Densities of states near the Fermi level for a set of crystals of space group P2/m

This table holds calculated values for 9 crystals of space group P2/m. It gives their densities of states near the Fermi level. LDA in FLEUR was used. All structures had been relaxed with r2SCAN first. That is a different method from the one used here. Note on the mean atomic mass: it is taken from the formula. It was not calculated.

```
crystal     mean atomic mass (u)  DOS within 0.2 eV of the Fermi level (states/eV per atom)
CaGa2C2                     40.7                                                      0.328
AlCu                        45.3                                                      0.329
CaAl2C2                     23.6                                                      0.270
TiTa2W3                    160.2                                                      1.004
ZrHfTiRuN4                  59.3                                                      0.688
TiAl                        37.4                                                      0.723
SrHf5                      163.3                                                      1.273
Ti3Nb2Ru5                   83.5                                                      0.736
VWCN                        65.2                                                      0.326
```

Crystals with a higher density of states near the Fermi level mostly have a higher mean atomic mass. Compare TiAl and VWCN. TiAl has a higher density of states near the Fermi level, 0.723 states/eV per atom against 0.326 states/eV per atom. Yet its mean atomic mass is lower, 37.4 u against 65.2 u. Among the crystals, 3 contain carbon. On average, their density of states near the Fermi level is 0.308 states/eV per atom. The remaining crystals average 0.792 states/eV per atom.